Overview of the change in volume per atom, substitution energy and distance to the site's neighbours of sodium-doped crystals

I computed the change in volume per atom, substitution energy and distance to the site's neighbours of 17 sodium-doped crystals at the r2SCAN level with VASP, and the table below summarizes the values.

| crystal | crystal structure | defect | change in volume (%) | substitution energy (eV) | mean distance to neighbours (Å) |
|---|---|---|---|---|---|
| CoSi2 | fluorite | Na-doped, cell of 24 atoms | 2.872 | 3.3 | 2.44 |
| LiBr | wurtzite | Na-doped, cell of 36 atoms | 1.981 | 0.2 | 2.77 |
| IrO2 | P4_2/mnm | Na-doped, cell of 24 atoms | 1.361 | 0.2 | 2.12 |
| HfTiN2 | P4/mmm | Na-doped, cell of 32 atoms | -0.272 | 2.4 | 2.24 |
| CaMgF4 | P4/mmm | Na-doped, cell of 24 atoms | -1.061 | 7.1 | 2.34 |
| InAs | zinc blende | Na-doped, cell of 32 atoms | 0.792 | 1.9 | 2.76 |
| InP | zinc blende | Na-doped, cell of 32 atoms | 0.935 | 2.5 | 2.70 |
| TaNbVN3 | P3m1 | Na-doped, cell of 24 atoms | -0.099 | 4.2 | 2.27 |
| Au5Sn | R32 | Na-doped, cell of 24 atoms | -0.762 | -0.9 | 2.94 |
| Hf2TaNbN4 | P-6m2 | Na-doped, cell of 32 atoms | -0.340 | 1.1 | 2.30 |
| CdAs2 | I4_122 | Na-doped, cell of 24 atoms | 1.613 | 0.1 | 2.85 |
| Ta | bcc | Na-doped, cell of 32 atoms | 0.313 | 3.6 | 2.90 |
| HfTi3C3N | R3m | Na-doped, cell of 32 atoms | -0.263 | 5.0 | 2.32 |
| CaLa2S4 | I-42d | Na-doped, cell of 28 atoms | -0.089 | 3.4 | 3.07 |
| SrZrPI | R3m | Na-doped, cell of 28 atoms | -0.958 | 0.8 | 2.85 |
| RuO2 | P4_2/mnm | Na-doped, cell of 24 atoms | 2.439 | 0.1 | 2.19 |
| AlN | wurtzite | Na-doped, cell of 48 atoms | 1.908 | 7.5 | 2.19 |

For these crystals, knowing the distance to the site's neighbours says little about the change in volume per atom. The mean change in volume per atom is -0.292 % among the 3 crystals that contain hafnium and 0.803 % among the others. The defects are neutral, and their energies are for atoms exchanged with the pure elements.